Crystals that contain tellurium: band gaps

HSEsol calculations in the unnamed plane-wave code gave the band gaps listed here for 14 crystals that contain tellurium. Before these calculations, the structures were relaxed using PBE. Mean atomic mass comes from the formula, not from the calculations.

| crystal | structure | band gap (eV) | mean atomic mass (u) |
|---|---|---|---|
| W2TeO9 | Imma | 2.784 | 53 |
| Zn3TeS2 | I-4m2 | 1.935 | 65 |
| W2TeO9 | Cmmm | 1.659 | 53 |
| Rb2NiTe2 | Immm | 1.296 | 97 |
| PbTe | rock salt | 1.148 | 167 |
| MgPb2Te2Se | P-3m1 | 0.853 | 129 |
| CdPb2Te2Se | P-3m1 | 0.586 | 143 |
| SnPbTe2 | P4/mmm | 0.335 | 145 |
| SnTe | rock salt | 0.235 | 123 |
| InMo3Te3 | P6_3/m | 0.000 | 112 |
| Pd4Te5S3 | R3 | 0.000 | 97 |
| BaZrTe3 | P6_3/mmc | 0.000 | 122 |
| NiCu2Te3 | P-6m2 | 0.000 | 95 |
| Pd2TeS3 | P2_1 | 0.000 | 73 |

Sorting by mean atomic mass gives no clear order in band gap.